For 12 crystals of space group Cmcm, we calculated the volume per atom and density using PBEsol as implemented in VASP, and the results are collected here. The mean atomic mass comes from the formula alone and needs no calculation.

```
crystal,mean atomic mass (u),volume per atom (Å³),density (g/cm³)
InB2P3,38.23,18.6,3.41
WMoO6,46.97,13.9,5.59
LaFe2AsN,67.91,14.0,8.07
SnH4,24.55,10.3,3.97
Mg3CdF8,28.11,12.0,3.89
GeH4,15.33,7.9,3.22
GdGa,113.49,23.7,7.95
MnSb,88.35,18.3,8.00
FeSb,88.80,16.8,8.77
PbH4,42.25,11.5,6.10
MnGa6,67.61,15.3,7.34
In,114.82,25.8,7.40
```

The density ranges from 3.22 g/cm³ for GeH4 to 8.77 g/cm³ for FeSb. Crystals with a higher density tend to have a higher mean atomic mass as well. An exception appears for LaFe2AsN and In, where LaFe2AsN has the higher density (8.07 g/cm³ against 7.40 g/cm³) but a lower mean atomic mass (67.91 u against 114.82 u). Comparing In and LaFe2AsN, the heavier atoms of In are more than offset by the room they occupy: the volume per atom is 25.8 Å³ against 14.0 Å³. This is why In is less dense. The density hardly separates MnGa6 (7.34 g/cm³) from In (7.40 g/cm³), whereas the mean atomic mass does (67.61 u versus 114.82 u).